## Computed effective electron mass, effective hole mass and minimum direct gap for crystals of three elements

For 10 crystals of three elements, we calculate the effective electron mass, effective hole mass and minimum direct gap with SCAN, running the calculations in VASP, and collect the results in the table below. We take the structures as relaxed with PBE+D3(BJ) and do not relax them again. We take the mean atomic mass straight from each formula rather than from the calculations.

```
crystal   structure  electron mass (mₑ)  hole mass (mₑ)  minimum direct gap (eV)  mean atomic mass (u)
Bi3SbS6         R3m               0.221           0.318                      0.6                    94
In2SeS       P6_3mc               0.130           0.243                      0.9                    85
Sn2BrN       Pmn2_1               0.221           0.778                      0.6                    83
MgPbO2         Amm2               0.419           0.733                      1.4                    66
SiPbN2         P3m1               0.552           0.418                      1.4                    66
CdSnO2         P4mm               0.376           0.704                      1.3                    66
Mo4Se3S5       P3m1               0.758           0.911                      1.3                    65
ZnSnO2         P4mm               0.533           1.019                      2.0                    54
MgSnO2         Amm2               0.244           0.613                      1.5                    44
Al2PN         P-6m2               0.155           1.190                      1.0                    25
```

Al2PN has the largest effective hole mass in the table, 1.190 mₑ, while In2SeS has the smallest, 0.243 mₑ. Where the effective hole mass is larger, the mean atomic mass tends to be lower. Compare Sn2BrN with MgSnO2. The effective hole mass is larger for Sn2BrN, 0.778 mₑ against 0.613 mₑ, and still the mean atomic mass of Sn2BrN is higher: 83 u against 44 u. Split the table in two: 3 crystals contain sulfur and average an effective hole mass of 0.491 mₑ, and the remaining ones average 0.779 mₑ.